**Computed effective electron mass and mean nearest-neighbour distance across crystals that contain gallium**

Below are the effective electron mass and mean nearest-neighbour distance for 13 crystals that contain gallium, calculated with PBE as implemented in Quantum ESPRESSO 7.5. The mean atomic mass column comes straight from the chemical formula rather than from the calculations.

| crystal | structure | electron mass (mₑ) | mean nearest-neighbour distance (Å) | mean atomic mass (u) |
|---|---|---|---|---|
| AlGa3Cu4O8 | P-3m1 | 0.54 | 1.90 | 38.6 |
| Na2AlGaSi4O12 | C2 | 0.45 | 1.74 | 22.4 |
| AlGa2P3 | P3m1 | 0.40 | 2.38 | 43.2 |
| ScAlGaInO6 | Cm | 0.34 | 1.88 | 35.2 |
| LuAlGa2O6 | R3 | 0.32 | 1.95 | 43.7 |
| Al5GaN6 | R3 | 0.28 | 1.91 | 24.1 |
| MgGa4CdO8 | F-43m | 0.23 | 2.03 | 38.8 |
| ScGaN2 | P3m1 | 0.21 | 2.01 | 35.7 |
| GaIn3O6 | Cm | 0.17 | 2.03 | 51.0 |
| GaInO3 | R-3 | 0.17 | 2.01 | 46.5 |
| GaInP2 | Cm | 0.07 | 2.43 | 61.6 |
| AlGa2As3 | P3m1 | 0.04 | 2.48 | 65.2 |
| Ga4As3P | R3m | 0.03 | 2.45 | 66.8 |

The effective electron mass is largest for AlGa3Cu4O8, at 0.54 mₑ, and smallest for Ga4As3P, at 0.03 mₑ. The effective electron mass and the mean atomic mass broadly run against each other here: where the first is larger, the second is usually lower. One pair that goes against the trend is AlGa3Cu4O8 and Al5GaN6. The effective electron mass is 0.54 mₑ for AlGa3Cu4O8 and 0.28 mₑ for Al5GaN6, while the mean atomic mass is 38.6 u and 24.1 u, so the mean atomic mass of AlGa3Cu4O8 is higher despite its larger effective electron mass. For the 7 crystals that contain aluminium, the mean effective electron mass is 0.34 mₑ. The rest of the table averages 0.15 mₑ.